**Crystals of two elements: calculated mean nearest-neighbour distances**

For 11 crystals of two elements, the mean nearest-neighbour distances were determined by calculation. The method was r2SCAN and the code was GPAW. Values of the mean atomic mass are derived from the formula rather than from the calculations.

| crystal | structure | mean atomic mass (u) | mean nearest-neighbour distance (Å) |
|---|---|---|---|
| SiO2 | rutile | 20.03 | 1.767 |
| NbCu | P4/mmm | 78.23 | 2.752 |
| TiBr2 | fluorite | 69.22 | 2.896 |
| NaO | P-62m | 19.49 | 1.938 |
| Co9S8 | Fm-3m | 46.29 | 2.133 |
| Ge11C | P3m1 | 67.58 | 2.339 |
| HfRe2 | P6_3/mmc | 183.64 | 2.730 |
| Ti5S4 | I4/m | 40.84 | 2.474 |
| Li2O | antifluorite | 9.96 | 2.001 |
| Si5Sn3 | P3m1 | 62.07 | 2.491 |
| BaBi3 | Cu3Au type | 191.07 | 3.647 |

The largest mean nearest-neighbour distance in the table belongs to BaBi3 (3.647 Å), and the smallest to SiO2 (1.767 Å). In broad terms, the mean atomic mass tends to be higher where the mean nearest-neighbour distance is larger. Comparing TiBr2 with HfRe2 illustrates a departure from the trend. With a mean nearest-neighbour distance of 2.896 Å against 2.730 Å, TiBr2 might be expected to follow the pattern, yet its mean atomic mass of 69.22 u is lower than the 183.64 u found for HfRe2. Likewise, Li2O exceeds SiO2 in mean nearest-neighbour distance, with a larger value of 2.001 Å against 1.767 Å, whilst its mean atomic mass of 9.96 u is lower than the 20.03 u obtained for SiO2. Despite an almost identical mean nearest-neighbour distance, at 2.752 Å for NbCu and 2.730 Å for HfRe2, the two crystals differ markedly in mean atomic mass: 78.23 u against 183.64 u.